In the table, calculated values of the mean nearest-neighbour distance, band gap, ionisation energy and electron affinity are given for 12 films that contain caesium. The calculations were performed with GPAW 26.7.0 at the r2SCAN level.

| crystal | crystal structure | film | mean nearest-neighbour distance (Å) | band gap (eV) | ionisation energy (eV) | electron affinity (eV) |
|---|---|---|---|---|---|---|
| CsAsF6(11-20) | R-3 | 11.1 Å | 1.9170 | 6.51 | 9.68 | 3.17 |
| CsAg2I3(001) | – | 12 Å, Ag at the surface | 3.2056 | 1.28 | 6.68 | 5.41 |
| CsI3(001) | Pnma | 15.1 Å | 3.1611 | 2.13 | 6.24 | 4.11 |
| Cs2TeCl6(111) | Fm-3m | 12.0 Å | 2.7969 | 2.98 | 6.19 | 3.22 |
| CsGeCl3(11-20) | R3m | 7.7 Å | 2.5754 | 3.56 | 6.07 | 2.51 |
| CsK2I3(001) | – | 12 Å, K at the surface | 3.6706 | 4.19 | 5.93 | 1.74 |
| CsI(001) | rock salt | 15.6 Å | 3.8613 | 4.51 | 5.67 | 1.16 |
| CsCl(110) | CsCl type | 11.2 Å | 3.5421 | 5.15 | 5.67 | 0.52 |
| Cs2IBr(110) | P4/mmm | 9.3 Å | 3.7698 | 4.29 | 5.30 | 1.01 |
| CsCrCl3(100) | C2/m | 6.2 Å | 2.6220 | 0.90 | 3.52 | 2.63 |
| CsNa2Bi(110) | Heusler | 11.5 Å | 3.3438 | 0.45 | 2.37 | 1.92 |
| Cs2O(11-20) | R-3m | 8.3 Å | 2.6680 | 1.04 | 2.00 | 0.96 |

Crystals with a higher ionisation energy tend to have a larger electron affinity as well. A departure from this tendency is seen for CsCl(110) and CsNa2Bi(110). Although the ionisation energy of CsCl(110) (5.67 eV) is higher than that of CsNa2Bi(110) (2.37 eV), its electron affinity is smaller, at 0.52 eV against 1.92 eV. A further exception is observed for CsK2I3(001) and CsCrCl3(100): the ionisation energy of CsK2I3(001) is higher (5.93 eV against 3.52 eV), but its electron affinity is smaller than that of CsCrCl3(100) (1.74 eV against 2.63 eV).